**Calculated minimum optical phonon frequency, Poisson's ratio, longitudinal speed of sound and Young's modulus for crystals that contain tungsten**

Calculations with SevenNet-0 in SevenNet gave the minimum optical phonon frequency, Poisson's ratio, longitudinal speed of sound and Young's modulus of 15 crystals that contain tungsten shown in the table.

| crystal | structure | min. optical phonon at Γ (cm⁻¹) | Poisson's ratio | longitudinal speed of sound (km/s) | Young's modulus (GPa) |
|---|---|---|---|---|---|
| Li2HfWO6 | R3 | 130.30 | 0.2436 | 5.6 | 185 |
| Ta3W2N5 | P-6m2 | 48.73 | 0.3367 | 5.7 | 321 |
| WMo7N8 | Cm | 67.76 | 0.3250 | 7.4 | 366 |
| Hf2NbWC4 | C2/m | 72.64 | 0.3293 | 6.0 | 296 |
| Ta2WCN2 | P3m1 | 65.00 | 0.3093 | 5.2 | 288 |
| NbW3 | P2/m | 71.12 | 0.4308 | 4.6 | 116 |
| VWC2 | P-6m2 | 117.91 | 0.3321 | 6.6 | 312 |
| TiNiWMo | F-43m | 131.62 | 0.4002 | 5.1 | 132 |
| V2W3C5 | P-6m2 | 56.83 | 0.3328 | 6.3 | 314 |
| Ni2W | Cmcm | 102.32 | 0.3929 | 5.0 | 165 |
| WSiC2 | Cm | 73.53 | 0.4034 | 6.2 | 147 |
| HfTa2W4N7 | C2/m | -143.69 | 0.3755 | 5.1 | 221 |
| TaWMo2 | Heusler | 74.05 | 0.4168 | 4.7 | 127 |
| ZrNbW2C4 | C2/m | 40.40 | 0.3911 | 6.1 | 203 |
| Ti4WN5 | Immm | -70.56 | 0.3490 | 7.6 | 273 |

In most cases, the higher the Young's modulus, the lower the Poisson's ratio. One exception: Young's modulus is 321 GPa for Ta3W2N5 and 185 GPa for Li2HfWO6, while Poisson's ratio is 0.3367 for Ta3W2N5 and 0.2436 for Li2HfWO6, so the Poisson's ratio of Ta3W2N5 is higher despite its higher Young's modulus. Among the crystals listed, Young's modulus is highest for WMo7N8 and lowest for NbW3, with 366 GPa and 116 GPa respectively.

Where the phonon table shows a negative frequency, the frequency is imaginary, and the structure is not stable in this form.